# Phosphorus-doped crystals that contain oxygen: gap between filled and empty levels and maximum atomic spin moment from calculation

The table below lists the gap between filled and empty levels and maximum atomic spin moment of 15 phosphorus-doped crystals that contain oxygen, all calculated with PBEsol in the unnamed plane-wave code.

\begin{tabular}{lrrrr}
\hline
crystal & crystal structure & defect & gap between filled and empty levels (eV) & max. spin moment of an atom (μB) \\
\hline
LiNbO3 & R3c & P-doped, cell of 40 atoms & 0.34 & 0.389 \\
Mg2V2O7 & C2/m & P-doped, cell of 33 atoms & 0.42 & 0.365 \\
Cr2O3 & R-3c & P-doped, cell of 40 atoms & 0.31 & 2.184 \\
HfTiO4 & P2\_1/m & P-doped, cell of 48 atoms & 0.00 & 0.126 \\
Sr2TiGeO6 & Fm-3m & P-doped, cell of 40 atoms & 0.00 & 0.250 \\
MoBi6O12 & R-3 & P-doped, cell of 38 atoms & 0.40 & 0.409 \\
AlAgO2 & Pna2\_1 & P-doped, cell of 32 atoms & 0.07 & 0.199 \\
Ba2LaNbO6 & C2/m & P-doped, cell of 40 atoms & 0.39 & 0.454 \\
Hf2TiVO8 & Pm & P-doped, cell of 24 atoms & 0.18 & 0.614 \\
InCuO2 & R-3m & P-doped, cell of 28 atoms & 0.00 & 0.103 \\
Zn2CuAs2O8 & P-1 & P-doped, cell of 26 atoms & 0.72 & 0.613 \\
SiGeO4 & P2\_1 & P-doped, cell of 24 atoms & 1.21 & 0.357 \\
YGaO3 & Pnma & P-doped, cell of 40 atoms & 0.74 & 0.375 \\
V2O5 & Pmmn & P-doped, cell of 28 atoms & 0.00 & 0.881 \\
ZrO2 & I4\_1/amd & P-doped, cell of 30 atoms & 0.71 & 0.367 \\
\hline
\end{tabular}

- Compare P-doped Hf2TiVO8 and P-doped Zn2CuAs2O8: nearly equal in maximum atomic spin moment (0.614 μB and 0.613 μB), they differ clearly in gap between filled and empty levels (0.18 eV and 0.72 eV).
- Set against each other, the maximum atomic spin moments and gaps between filled and empty levels of these crystals scatter without a clear pattern.
- The 3 crystals that contain titanium have a mean gap between filled and empty levels of 0.06 eV, against 0.44 eV for the rest.